Band gap, ionisation energy and electron affinity of films that contain silver

Below are band gap, ionisation energy and electron affinity of 6 films that contain silver. All values were calculated in GPAW with PBE0@PBE. The structures used here were relaxed with r2SCAN in advance.

| crystal | crystal structure | film | band gap (eV) | ionisation energy (eV) | electron affinity (eV) |
|---|---|---|---|---|---|
| BaAgAs(11-20) | P6_3/mmc | 9.0 Å | 1.568 | 4.07 | 2.503 |
| TlAgSe(010) | Pnma | 4.6 Å | 2.371 | 4.89 | 2.524 |
| Ag3PS4(100) | Pmn2_1 | 3.8 Å | 3.483 | 6.41 | 2.927 |
| AgCl(001) | rock salt | 16.3 Å | 3.237 | 7.05 | 3.811 |
| AgGaS2(110) | I-42d | 10.0 Å | 3.556 | 7.20 | 3.639 |
| AgReO4(001) | I4_1/a | 5.8 Å | 4.499 | 8.85 | 4.346 |

Of all entries, AgReO4(001) has the highest ionisation energy and BaAgAs(11-20) the lowest ionisation energy, at 8.85 eV and 4.07 eV. In most cases a crystal with a higher ionisation energy also has a larger band gap. AgCl(001) is an exception: its ionisation energy is higher than that of Ag3PS4(100) (7.05 eV against 6.41 eV), yet its band gap is smaller (3.237 eV against 3.483 eV).